Calculations with PBE in VASP 6.6.1 yield the electron affinity and band gap for 10 films that contain aluminium. These values make up the table. Before these calculations, the structures were relaxed with PBEsol.

```
crystal	crystal structure	film	electron affinity (eV)	band gap (eV)
YAlO3(11-20)	P3m1	9.9 Å	2.5	3.4
AlH3(010)	Pnnm	11.0 Å	3.4	2.9
Li2AlGaO4(010)	C2/m	5.7 Å	3.1	3.1
AlInO3(100)	C2/m	6.3 Å	4.1	2.6
AlIn2N3(110)	–	11 Å, Al at the surface	4.9	0.3
AlGa2As3(010)	Imm2	12.1 Å	4.2	0.9
Al5InP6(010)	Cm	17.6 Å	4.5	1.1
LiAlO2(001)	P4_12_12	7.8 Å	2.5	3.8
AlInP2(11-20)	R3m	6.0 Å	4.8	0.6
Al2Ge2O7(001)	C2/c	9.1 Å	4.5	3.5
```

The electron affinity mostly falls as the band gap rises. One exception is Al2Ge2O7(001). Its band gap of 3.5 eV exceeds the 2.9 eV of AlH3(010), but its electron affinity (4.5 eV) is larger than that of AlH3(010) (3.4 eV).